## The mean nearest-neighbour distance and surface energy of films that contain phosphorus

The following table gives calculated mean nearest-neighbour distance and surface energy for 15 films that contain phosphorus. The calculations used PET-MAD-S 1.6 as implemented in UPET 0.3.1.

| crystal | crystal structure | film | mean nearest-neighbour distance (Å) | surface energy (J/m²) |
|---|---|---|---|---|
| TlAuP2(11-20) | R3m | 8.1 Å | 2.396 | 0.41 |
| Mg2PBr(11-20) | R3m | 16.9 Å | 2.465 | 0.44 |
| Ga2PN(11-20) | P3m1 | 7.0 Å | 1.997 | 0.45 |
| GaIn2SbP2(11-20) | P3m1 | 8.5 Å | 2.506 | 0.47 |
| GeP3(10-11) | R-3m | 10.3 Å | 2.269 | 0.47 |
| SrZrPI(11-20) | R3m | 8.1 Å | 2.739 | 0.65 |
| AlGaIn2As3P(010) | Cm | 8.2 Å | 2.444 | 0.67 |
| BaZn2P2(101) | I4/mmm | 7.6 Å | 2.552 | 0.72 |
| InP(110) | zinc blende | 10.5 Å | 2.532 | 0.73 |
| Ca2PI(11-20) | R-3m | 8.6 Å | 2.873 | 0.77 |
| Ca2P(11-20) | R-3m | 14.6 Å | 2.778 | 0.82 |
| AlGa3PN3(010) | Cm | 6.7 Å | 1.918 | 0.93 |
| Al2AsP(100) | P-4m2 | 6.0 Å | 2.377 | 0.96 |
| GaP(0001) | R-3m | 19.1 Å | 2.319 | 1.55 |
| MoP(11-20) | P6_3/mmc | 4.8 Å | 2.378 | 2.23 |

Knowing the surface energy of one of these crystals gives little indication of its mean nearest-neighbour distance. The surface energy ranges from 0.41 J/m² for TlAuP2(11-20) to 2.23 J/m² for MoP(11-20).